# Calculated formation energy and band gap for crystals that contain oxygen

Below are 17 crystals that contain oxygen. Their formation energy and band gap come from r2SCAN calculations carried out in the unnamed plane-wave code.

| crystal | structure | formation energy (eV/atom) | band gap (eV) |
|---|---|---|---|
| Zr2HfGeO8 | Amm2 | -3.1225 | 3.26 |
| BaAl2SnO6 | P4/mmm | -2.4391 | 0.00 |
| Zr4C3O | Cmmm | -1.5772 | 0.00 |
| TaNbO5 | Amm2 | -2.9685 | 2.05 |
| Ba2HfNbO6 | P4/mmm | -3.3629 | 0.00 |
| Sr3ZnO | Pm-3m | -1.1922 | 0.00 |
| Al2GaInCu4O8 | C2/m | -1.8011 | 1.57 |
| ZrSiGe2O8 | Immm | -2.4124 | 3.15 |
| ScHfTaO6 | P4_2nm | -3.5625 | 3.98 |
| Zr3SnO8 | Pm-3m | -3.1380 | 1.04 |
| Sr2TiSnO6 | P4/mmm | -2.9460 | 2.33 |
| CoPdO2 | R-3m | -1.0773 | 0.00 |
| CrIn2TeO8 | Cmmm | -1.6402 | 0.31 |
| La3ScO | Pm-3m | -1.2348 | 0.00 |
| WO3 | P6/mmm | -2.2664 | 0.97 |
| ScTaO4 | Pmn2_1 | -3.3400 | 4.65 |
| PbSbO3 | cubic perovskite | -1.2107 | 0.00 |

Although the formation energy of Zr2HfGeO8 (-3.1225 eV/atom) is close to that of Zr3SnO8 (-3.1380 eV/atom), their band gaps differ clearly: 3.26 eV against 1.04 eV. A higher formation energy tends to go with a smaller band gap in this table. For Al2GaInCu4O8 and Ba2HfNbO6, the formation energy is -1.8011 eV/atom and -3.3629 eV/atom, and the band gap is 1.57 eV and 0.00 eV. Here the crystal with the higher formation energy has the larger band gap, against the tendency. Another exception is ZrSiGe2O8 compared with Zr3SnO8. Although ZrSiGe2O8 has the higher formation energy, -2.4124 eV/atom against -3.1380 eV/atom for Zr3SnO8, it has a larger band gap: 3.15 eV against 1.04 eV. Of the crystals listed, 3 contain tantalum. Their mean band gap is 3.56 eV, compared with 0.90 eV for the others.